Using the unnamed code, the net spin moment per atom and electron affinity of 9 films with (001) faces were calculated with PBEsol. The results are tabulated below.

| crystal | crystal structure | film | net moment per atom (μB) | electron affinity (eV) |
|---|---|---|---|---|
| Ba2CuP2O8(001) | C2/m | 19.8 Å | 0.077 | 4.60 |
| GdNbO4(001) | I4_1/a | 5.5 Å | 1.167 | 4.04 |
| NiWO4(001) | P2/c | 9.8 Å | 0.333 | 5.93 |
| SrCoGe2O6(001) | C2/c | 10.5 Å | 0.300 | 3.79 |
| GdScO3(001) | Pnma | 5.4 Å | 1.400 | 2.91 |
| GdGaO3(001) | C2/m | 17.3 Å | 1.400 | 3.63 |
| BaFe2Se3(001) | Pnma | 4.5 Å | 1.331 | 4.55 |
| NbNiO4(001) | P2/c | 9.9 Å | 0.167 | 6.71 |
| CuWO4(001) | P2/c | 10.0 Å | 0.161 | 7.08 |

For Ba2CuP2O8(001) and BaFe2Se3(001), the values of electron affinity lie close together (4.60 eV, 4.55 eV), whereas those of net spin moment per atom do not (0.077 μB, 1.331 μB). Where the electron affinity is larger, the net spin moment per atom is usually smaller.

Not all crystals follow this pattern. For BaFe2Se3(001), the electron affinity is 4.55 eV and thus larger than the 3.79 eV of SrCoGe2O6(001), while the net spin moment per atom of BaFe2Se3(001) (1.331 μB) is larger than that of SrCoGe2O6(001) (0.300 μB). A mean net spin moment per atom of 1.322 μB is found for the 3 crystals that contain gadolinium. For the others, the mean is 0.395 μB.